Effective electron mass, mean nearest-neighbour distance, minimum direct gap and effective hole mass of single layers

This table lists 9 single layers. For each one it gives the effective electron mass, mean nearest-neighbour distance, minimum direct gap and effective hole mass. All values were calculated with optB88-vdW in CP2K 2026.2.

```
crystal      electron mass (mₑ)  mean nearest-neighbour distance (Å)  minimum direct gap (eV)  hole mass (mₑ)
PbCl2                       0.4                                2.953                     3.63           1.987
PbSe                        0.1                                2.841                     2.07           0.147
Bi5SbTe9                    0.1                                3.124                     1.17           0.534
Ge5Pb3Se5S3                 0.5                                2.615                     1.14           0.340
ZrNCl                       0.6                                2.352                     2.15           2.707
PbBi2Te4                    0.1                                3.195                     1.32           0.325
WMoSe4                      0.5                                2.573                     1.42           0.556
HfNCl                       0.4                                2.273                     2.35           0.416
PtO2                        1.5                                2.057                     2.11           2.694
```

Now compare the effective electron mass with the mean nearest-neighbour distance. A larger effective electron mass mostly comes with a smaller mean nearest-neighbour distance. But look at Ge5Pb3Se5S3 and HfNCl. Ge5Pb3Se5S3 has the larger effective electron mass, 0.5 mₑ against 0.4 mₑ. Yet its mean nearest-neighbour distance is larger: 2.615 Å against 2.273 Å.